Table of volume per atom and density, calculated with SevenNet-0 in SevenNet 0.13.0, covering 19 crystals of three elements. Mean atomic mass comes straight from the formula, not from the calculations.

```
crystal	structure	volume per atom (Å³)	mean atomic mass (u)	density (g/cm³)
Ga4Sb3As	P-43m	28.4	89.89	5.3
KCu2Se2	I4/mmm	21.7	64.83	5.0
CuPtO2	R-3m	11.0	72.66	10.9
Ba2ZnN2	I4/mmm	23.2	73.61	5.3
Ag2BC	P-6m2	12.7	59.64	7.8
AlBN2	R3m	8.2	16.45	3.3
Ti3Pb2S2	R-3m	20.5	88.87	7.2
ZrNF	P4/nmm	12.6	41.41	5.5
CsNbS3	cubic perovskite	24.0	64.40	4.4
ZrSiO4	P-4m2	10.5	30.55	4.8
Sc2BC2	I4/mmm	11.9	24.95	3.5
HfZn3Ga3	R-3m	18.3	83.40	7.6
Ni3PtSi2	P-3m1	11.9	71.22	9.9
B2SbAs	P3m1	16.2	54.58	5.6
Zr3Hf2O10	C2/m	11.2	52.71	7.8
Lu3InO6	Pm	14.1	73.57	8.7
La5YO9	P3m1	16.2	61.83	6.3
Y6AlN7	C2/m	14.0	47.03	5.6
Nb2GaC	P6_3/mmc	14.8	66.89	7.5
```

- The largest volume per atom in the table is that of Ga4Sb3As (28.4 Å³), the smallest that of AlBN2 (8.2 Å³).
- Where the mean atomic mass is higher, the volume per atom tends to be larger as well.
- Compare CuPtO2 with B2SbAs: CuPtO2 has the higher mean atomic mass (72.66 u against 54.58 u) but the smaller volume per atom (11.0 Å³ against 16.2 Å³).